## Hydrogen interstitials and their calculated defect formation energy and maximum shift of a host atom

The following table reports calculated defect formation energy and maximum shift of a host atom for 12 hydrogen interstitials. The calculations were made with PBEsol, and the unnamed code was used throughout.

```
crystal,crystal structure,defect,defect formation energy (eV),max. shift of a host atom (Å)
Hf6C5,C2/m,"H interstitial, cell of 34 atoms",-0.880,0.02
Pt,fcc,"H interstitial, cell of 28 atoms",0.480,0.03
Zr2Hf2TiN5,R3m,"H interstitial, cell of 41 atoms",1.400,0.11
Ba2TiNbO6,P4/mmm,"H interstitial, cell of 31 atoms",1.272,0.15
Gd2O3,P-3m1,"H interstitial, cell of 31 atoms",1.875,0.20
SrCu2S2,I4/mmm,"H interstitial, cell of 46 atoms",1.512,0.25
BaAgBi,P6_3/mmc,"H interstitial, cell of 25 atoms",0.366,0.31
TiIr2WO8,Immm,"H interstitial, cell of 25 atoms",0.029,0.31
Li,bcc,"H interstitial, cell of 55 atoms",-0.612,0.33
Ti8Si7Ge,C2/m,"H interstitial, cell of 33 atoms",0.498,0.41
Al6PN5,P3m1,"H interstitial, cell of 37 atoms",0.729,0.56
MgO,wurtzite,"H interstitial, cell of 37 atoms",2.500,0.79
```

The defect formation energy ranges from -0.880 eV for the H interstitial in Hf6C5 to 2.500 eV for the H interstitial in MgO. Comparison of the defect formation energy with the maximum shift of a host atom reveals no consistent tendency in either direction. The 4 crystals that contain oxygen have a mean defect formation energy of 1.419 eV, while the remaining crystals have a mean of 0.437 eV.

Each defect is taken to be neutral. In computing its energy, atoms are exchanged with the pure elements.